Results for crystals that contain hafnium: band gaps

The band gaps in the following table are calculated values. They were obtained with revPBE in PySCF 2.15.1 for 14 crystals that contain hafnium. Note the two steps: the structures were relaxed with PBEsol, and the properties were calculated afterwards with a different method. Keep in mind that the mean atomic mass is given by the formula. It is not an output of the calculations.

```
crystal,mean atomic mass (u),band gap (eV)
Hf2Si (I4/mcm),128,0.0
Hf3ZnGa3Co2 (P-6),103,0.0
HfCoSi (half-Heusler),89,0.0
HfPbO3 (cubic perovskite),87,2.5
HfMoN2 (P-3m1),76,0.0
HfTiPb2O6 (P4/mmm),74,1.7
HfTiPb2O6 (R3m),74,2.6
HfO2 (P4_2/nmc),70,4.9
HfSnO3 (cubic perovskite),69,1.8
Ba2ZrHfO6 (P4/mmm),64,3.4
BaSrZrHfO6 (Pmmm),59,3.5
HfSiC2 (P-4m2),58,0.0
Sr2ZrHfO6 (P4/mmm),54,3.6
CaHfO3 (cubic perovskite),53,3.9
```

A close mean atomic mass does not mean a close band gap. For BaSrZrHfO6, the mean atomic mass is 59 u and the band gap 3.5 eV, for HfSiC2 the mean atomic mass is 58 u and the band gap 0.0 eV. As a tendency, a crystal with a higher mean atomic mass has a smaller band gap. One exception is HfTiPb2O6 (R3m), whose mean atomic mass of 74 u is higher than the 58 u of HfSiC2, whilst its band gap, 2.6 eV, is larger than 0.0 eV. HfO2 is another exception. Its mean atomic mass of 70 u is higher than the value of 59 u for BaSrZrHfO6, yet its band gap, 4.9 eV, is larger than that of BaSrZrHfO6 (3.5 eV). If you split the table into the 9 crystals that contain oxygen and the rest, the mean band gap is 3.1 eV for the first group and 0.0 eV for the second. Keep in mind that these results do not show whether every crystal here can actually be made, and some are known only from calculations.